### Crystals that contain tungsten: longitudinal speed of sound, shear modulus, Debye temperature and Poisson's ratio

Listed: longitudinal speed of sound, shear modulus, Debye temperature and Poisson's ratio of 13 crystals that contain tungsten. All values were calculated with PET-OMat-S in UPET.

```json
[
  {"crystal": "ZnWSe4 (Pnc2)", "longitudinal speed of sound (km/s)": 3.518, "shear modulus (GPa)": 25.2, "elastic Debye temperature (K)": 223.44, "Poisson's ratio": 0.298},
  {"crystal": "WMoC (P3m1)", "longitudinal speed of sound (km/s)": 6.027, "shear modulus (GPa)": 139.3, "elastic Debye temperature (K)": 470.44, "Poisson's ratio": 0.286},
  {"crystal": "Nb2PtIrW2Mo2 (P1)", "longitudinal speed of sound (km/s)": 5.102, "shear modulus (GPa)": 95.1, "elastic Debye temperature (K)": 338.10, "Poisson's ratio": 0.330},
  {"crystal": "W3MoSi7Ge (Amm2)", "longitudinal speed of sound (km/s)": 6.687, "shear modulus (GPa)": 152.7, "elastic Debye temperature (K)": 559.12, "Poisson's ratio": 0.202},
  {"crystal": "CrW4MoN6 (P1)", "longitudinal speed of sound (km/s)": 6.277, "shear modulus (GPa)": 134.0, "elastic Debye temperature (K)": 490.53, "Poisson's ratio": 0.329},
  {"crystal": "Co2WMoO8 (P2)", "longitudinal speed of sound (km/s)": 5.846, "shear modulus (GPa)": 58.2, "elastic Debye temperature (K)": 446.83, "Poisson's ratio": 0.320},
  {"crystal": "VWO5 (Pmma)", "longitudinal speed of sound (km/s)": 7.482, "shear modulus (GPa)": 105.6, "elastic Debye temperature (K)": 595.17, "Poisson's ratio": 0.290},
  {"crystal": "Ta2Nb2WMoC3N3 (Cm)", "longitudinal speed of sound (km/s)": 6.775, "shear modulus (GPa)": 162.5, "elastic Debye temperature (K)": 561.25, "Poisson's ratio": 0.282},
  {"crystal": "TaW12Mo (P-1)", "longitudinal speed of sound (km/s)": 5.029, "shear modulus (GPa)": 130.9, "elastic Debye temperature (K)": 352.92, "Poisson's ratio": 0.300},
  {"crystal": "RhW (Pmma)", "longitudinal speed of sound (km/s)": 5.325, "shear modulus (GPa)": 133.7, "elastic Debye temperature (K)": 390.58, "Poisson's ratio": 0.290},
  {"crystal": "Ta2W4C3N3 (Cm)", "longitudinal speed of sound (km/s)": 6.665, "shear modulus (GPa)": 239.8, "elastic Debye temperature (K)": 594.00, "Poisson's ratio": 0.225},
  {"crystal": "TiW2 (I4/mmm)", "longitudinal speed of sound (km/s)": 4.457, "shear modulus (GPa)": 58.0, "elastic Debye temperature (K)": 267.93, "Poisson's ratio": 0.371},
  {"crystal": "Hf2WMoN4 (P4mm)", "longitudinal speed of sound (km/s)": 5.865, "shear modulus (GPa)": 123.4, "elastic Debye temperature (K)": 459.57, "Poisson's ratio": 0.313}
]
```

A tendency is seen for the Debye temperature to be higher in crystals whose longitudinal speed of sound is higher. Against the tendency, the Debye temperature of Nb2PtIrW2Mo2 is lower than that of TaW12Mo (338.10 K against 352.92 K), although Nb2PtIrW2Mo2 has the higher longitudinal speed of sound (5.102 km/s against 5.029 km/s). VWO5 has the highest longitudinal speed of sound (7.482 km/s) and ZnWSe4 the lowest longitudinal speed of sound (3.518 km/s).

It is not shown by these calculations that all of the crystals can be made. Some exist only on paper.